Computed defect formation energy and density of states near the Fermi level of scandium vacancies in crystals that contain nitrogen

For 7 scandium vacancies in crystals that contain nitrogen we calculated the defect formation energy and density of states near the Fermi level with PBEsol in VASP, and the results are gathered in the table below.

```json
[
  {"crystal": "ScInCo6N2", "crystal structure": "P4/mmm", "defect": "Sc vacancy, cell of 39 atoms", "defect formation energy (eV)": 3.3, "DOS within 0.4 eV of the Fermi level (states/eV per atom)": 0.838},
  {"crystal": "YSc2N3", "crystal structure": "P-3m1", "defect": "Sc vacancy, cell of 23 atoms", "defect formation energy (eV)": 9.9, "DOS within 0.4 eV of the Fermi level (states/eV per atom)": 0.356},
  {"crystal": "Y2Sc3N5", "crystal structure": "R-3m", "defect": "Sc vacancy (site 2 of 2), cell of 39 atoms", "defect formation energy (eV)": 10.0, "DOS within 0.4 eV of the Fermi level (states/eV per atom)": 0.261},
  {"crystal": "ScTiN2", "crystal structure": "R-3m", "defect": "Sc vacancy, cell of 27 atoms", "defect formation energy (eV)": 4.7, "DOS within 0.4 eV of the Fermi level (states/eV per atom)": 0.236},
  {"crystal": "ScN", "crystal structure": "rock salt", "defect": "Sc vacancy, cell of 53 atoms", "defect formation energy (eV)": 9.6, "DOS within 0.4 eV of the Fermi level (states/eV per atom)": 0.180},
  {"crystal": "Sc3TiN4", "crystal structure": "Pm-3m", "defect": "Sc vacancy, cell of 31 atoms", "defect formation energy (eV)": 6.9, "DOS within 0.4 eV of the Fermi level (states/eV per atom)": 0.106},
  {"crystal": "Sc3ZrN4", "crystal structure": "Pm-3m", "defect": "Sc vacancy, cell of 31 atoms", "defect formation energy (eV)": 6.3, "DOS within 0.4 eV of the Fermi level (states/eV per atom)": 0.088}
]
```

In this table the defect formation energy and the density of states near the Fermi level show no clear relation to each other. Looking at the defect formation energy, the values span from 3.3 eV for the Sc vacancy in ScInCo6N2 to 10.0 eV for the Sc vacancy in Y2Sc3N5. We consider only neutral defects, with energies taken for atoms exchanged with the pure elements.